## The maximum shift of a host atom, gap between filled and empty levels, outward shift of the neighbours and defect formation energy of point defects in crystals that contain carbon

Calculations with r2SCAN in VASP 6.6.1 yield the maximum shift of a host atom, gap between filled and empty levels, outward shift of the neighbours and defect formation energy of the 6 point defects in crystals that contain carbon in the table.

| crystal | crystal structure | defect | max. shift of a host atom (Å) | gap between filled and empty levels (eV) | mean outward shift of neighbours (Å) | defect formation energy (eV) |
|---|---|---|---|---|---|---|
| Sc3C2F | P-3m1 | Sc vacancy (6-fold site), cell of 23 atoms | 0.1 | 0.000 | 0.08 | 8.873 |
| SiC | P6_3mc | C vacancy (site 1 of 2), cell of 31 atoms | 0.1 | 0.092 | 0.04 | 4.875 |
| SiGe3C4 | Cm | Ge-on-C antisite (site 2 of 4), cell of 32 atoms | 0.3 | 1.406 | 0.21 | 4.151 |
| Si5SnC6 | C2 | Si-on-C antisite (site 3 of 3), cell of 36 atoms | 0.3 | 1.159 | 0.25 | 3.468 |
| Y3C2I | P-3m1 | I vacancy, cell of 23 atoms | 0.0 | 0.000 | -0.01 | 3.244 |
| Si5C3 | P-43m | C-on-Si antisite (next to 4 Si), cell of 32 atoms | 0.2 | 0.000 | -0.25 | -3.373 |

On the whole, the gap between filled and empty levels rises with the outward shift of the neighbours, though not in every case. An exception is the Sc vacancy in Sc3C2F: its outward shift of the neighbours is larger than that of the C vacancy in SiC (0.08 Å against 0.04 Å), yet its gap between filled and empty levels is smaller (0.000 eV against 0.092 eV).

The defects are neutral, and their energies refer to atoms exchanged with the pure elements.